Results for crystals that contain tin: mean nearest-neighbour distance and density

For 9 crystals that contain tin, the mean nearest-neighbour distance and density were calculated with SevenNet-l3i5 using SevenNet, and the results are collected in the table below. The mean atomic mass is determined by the formula and does not depend on the calculations.

```
crystal	structure	mean nearest-neighbour distance (Å)	mean atomic mass (u)	density (g/cm³)
AgSn	NiAs type	2.872	113.29	7.866
SiGe3Sn4	Cm	2.568	90.10	5.220
TiFe2Sn	Heusler	2.615	69.57	8.395
HfSnS3O	Cm	2.261	68.23	5.307
SnS2	P6_222	2.434	60.94	2.708
SiSn6O8	P6_3mc	1.961	57.89	5.024
Si3Sn	Pmma	2.444	50.74	3.564
CdSnF6	R-3	2.037	43.14	4.317
Ti2SnO6	C222	1.831	34.49	2.655
```

The mean nearest-neighbour distance ranges from 1.831 Å for Ti2SnO6 to 2.872 Å for AgSn. If the crystals are compared in pairs, the one with the higher mean atomic mass usually also has the larger mean nearest-neighbour distance. The trend does not hold everywhere. Compare HfSnS3O and Si3Sn, with a mean atomic mass of 68.23 u and 50.74 u respectively. Although HfSnS3O has the higher mean atomic mass, its mean nearest-neighbour distance of 2.261 Å is smaller than the 2.444 Å found for Si3Sn.